Calculated minimum direct gap, ionisation energy, surface energy and mean nearest-neighbour distance for 8 films with (11-20) faces are given in the table. The calculations used r2SCAN+rVV10 as implemented in the unnamed code.

```
crystal	crystal structure	film	minimum direct gap (eV)	ionisation energy (eV)	surface energy (J/m²)	mean nearest-neighbour distance (Å)
CaClF(11-20)	P6_3/mmc	7.9 Å	6.12	7.348	0.7	2.407
ZrGe2O6(11-20)	P-31m	9.8 Å	4.21	7.878	1.6	1.869
MgCdS2(11-20)	P3m1	8.1 Å	2.98	6.610	0.6	2.419
MgZn3O4(11-20)	P3m1	6.6 Å	2.20	6.011	1.4	1.899
HgZnTe2(11-20)	R3m	9.0 Å	1.44	5.316	0.3	2.647
In2O3(11-20)	R-3c	11.0 Å	1.06	6.893	1.7	2.096
Y2ScGaN4(11-20)	R3m	8.2 Å	1.05	3.250	2.3	2.139
CdPbTe2(11-20)	R-3m	6.7 Å	0.47	4.794	0.5	2.914
```

The highest ionisation energy in the table belongs to ZrGe2O6(11-20) (7.878 eV), and the lowest to Y2ScGaN4(11-20) (3.250 eV). The ionisation energy and the minimum direct gap broadly rise together. Crystals with a higher ionisation energy mostly also have a larger minimum direct gap. One departure from the trend: In2O3(11-20) has a higher ionisation energy than MgZn3O4(11-20) (6.893 eV versus 6.011 eV), while its minimum direct gap is smaller (1.06 eV versus 2.20 eV).